## Formation energy, maximum atomic spin moment and volume per atom of crystals that contain potassium

The table lists the formation energy, maximum atomic spin moment and volume per atom of 13 crystals that contain potassium, calculated with PBE+U in VASP. The column for mean atomic mass was derived from the chemical formula, not calculated.

```
crystal      structure  mean atomic mass (u)  formation energy (eV/atom)  max. spin moment of an atom (μB)  volume per atom (Å³)
K2Ni3O4           C2/c                 35.36                      -1.202                               1.8                 14.68
Rb2K2Cr2O5      P2_1/c                 39.37                      -1.766                               3.0                 18.77
K2NiAs2O7     P2_12_12                 33.23                      -1.853                               1.8                 17.05
KTaMn3O9        Pmn2_1                 37.78                      -2.184                               3.3                 12.64
K3GdO3            C2/m                 46.08                      -2.199                               6.8                 23.06
KNb3Co2O10      P4/mmm                 37.23                      -2.270                               2.7                 14.74
K2Nb4Ni2O13       C2/m                 36.91                      -2.628                               1.8                 14.20
K3FeF6           Fm-3m                 28.71                      -2.934                               4.4                 17.82
RbK2FeF6        P2_1/c                 33.35                      -2.947                               4.4                 18.28
K4Mn3ZnF12       Im-3m                 30.73                      -2.982                               4.7                 15.12
RbK2Mn3F9     P6_3/mmc                 33.30                      -3.011                               4.7                 16.29
KCaCoF6             P1                 28.01                      -3.080                               3.3                 15.88
KTiMnF7           Cmcm                 27.49                      -3.406                               4.7                 14.23
```

Of all entries, the formation energy of K2Ni3O4 was highest (-1.202 eV/atom), and that of KTiMnF7 was lowest (-3.406 eV/atom). Crystals with a higher formation energy mostly had a higher mean atomic mass as well.

K2Ni3O4 was an exception when compared with K3GdO3. Its formation energy was higher, -1.202 eV/atom against -2.199 eV/atom, and yet its mean atomic mass was lower, 35.36 u against 46.08 u. The comparison of K2NiAs2O7 with K2Nb4Ni2O13 gave another exception. K2NiAs2O7 had the higher formation energy, at -1.853 eV/atom against -2.628 eV/atom, and yet its mean atomic mass was lower, at 33.23 u against 36.91 u. Although KTaMn3O9 and K3GdO3 were nearly matched in formation energy (-2.184 eV/atom against -2.199 eV/atom), the mean atomic mass came out at 37.78 u for KTaMn3O9 and 46.08 u for K3GdO3. The mean formation energy was -2.015 eV/atom for the 7 crystals that contain oxygen, and -3.060 eV/atom for the rest.